Table of bulk modulus, density, shear modulus and formation energy for crystals that contain carbon

So far I have finished 15 crystals that contain carbon. The table shows their bulk modulus, density, shear modulus and formation energy, all calculated with PET-OMAD-S in UPET 0.3.1.

```
crystal    structure  bulk modulus (GPa)  density (g/cm³)  shear modulus (GPa)  formation energy (eV/atom)
HfTi4CN4         R3m               251.6            7.384                164.9                       -1.76
Ti2VCN2         P3m1               276.5            5.648                166.7                       -1.45
Ti2MoCN2        Imm2               269.2            6.643                153.7                       -1.21
Zr2TaC3       I4/mmm               234.9            9.194                159.3                       -0.89
Hf3W3C2N4       P321               288.9           14.762                184.7                       -0.86
Zr2HfMoC4         Cm               242.2            8.866                155.3                       -0.74
Ta3VC4          Pmmm               300.8           12.717                167.1                       -0.62
CsLuScAsC       P4mm                31.6            4.881                 10.1                       -0.38
HfWSiC           R3m               185.5           11.949                 24.2                       -0.38
V3B2C           Amm2               244.6            5.423                134.6                       -0.37
WMoC            P3m1               283.7           13.112                112.5                       -0.08
HfSiC2         P-4m2               175.2            7.408                 55.9                        0.01
Si8Ge3C           Cm                82.6            3.190                 40.3                        0.25
Ta3GeSnC3        R3m               160.9           10.003                 45.4                        0.39
TiGeSnC         P3m1                89.8            5.736                 28.5                        0.45
```

Ta3VC4 comes out with the highest bulk modulus in the table, 300.8 GPa, while the lowest bulk modulus, 31.6 GPa, belongs to CsLuScAsC. As far as I can see, the bulk modulus tends to follow the shear modulus: where the shear modulus is higher, the bulk modulus is usually higher too. I note an exception in Zr2TaC3 compared with WMoC: its shear modulus is higher (159.3 GPa versus 112.5 GPa), while its bulk modulus is lower (234.9 GPa versus 283.7 GPa). I also found Si8Ge3C and HfWSiC to go against the trend. The shear modulus of Si8Ge3C is higher, at 40.3 GPa compared with 24.2 GPa for HfWSiC, but its bulk modulus is lower, at 82.6 GPa against 185.5 GPa. I split the table: the mean bulk modulus is 111.1 GPa for the 3 crystals that contain germanium and 232.1 GPa for the remaining ones.